Calculations with PBE in GPAW 26.7.0 provide the band gap, effective hole mass and formation energy of the 9 crystals of space group R3 shown in the table below. Of the quantities listed, only the mean atomic mass is independent of the calculations, since it is fixed by the formula.

| crystal | band gap (eV) | hole mass (mₑ) | formation energy (eV/atom) | mean atomic mass (u) |
|---|---|---|---|---|
| Li2TiWO6 | 3.6 | 1.89 | -2.460 | 34.2 |
| Li3SI | 3.6 | 0.77 | -1.282 | 36.0 |
| MgTi2CdO6 | 3.1 | 2.04 | -2.556 | 32.8 |
| Ba3Mg2HgB3O9F3 | 2.8 | 2.78 | -2.692 | 42.6 |
| NaTa2Ag3Sb2O12 | 1.8 | 2.40 | -1.589 | 57.2 |
| MgSn2PbO6 | 1.8 | 2.02 | -1.690 | 56.5 |
| In3BiO6 | 1.8 | 2.46 | -1.419 | 64.9 |
| Ag5AuCl6 | 1.0 | 1.04 | -0.379 | 79.1 |
| NaLiNbPS6 | 0.7 | 1.34 | -0.648 | 34.6 |

At the extremes of the table are Ag5AuCl6, whose formation energy of -0.379 eV/atom is the highest formation energy listed, and Ba3Mg2HgB3O9F3, whose formation energy of -2.692 eV/atom is the lowest formation energy. A higher formation energy is, for the most part, accompanied by a smaller effective hole mass. One departure concerns In3BiO6 and Li2TiWO6. With a formation energy of -1.419 eV/atom, In3BiO6 exceeds Li2TiWO6 (-2.460 eV/atom), while its effective hole mass, at 2.46 mₑ, is larger than that of Li2TiWO6, at 1.89 mₑ.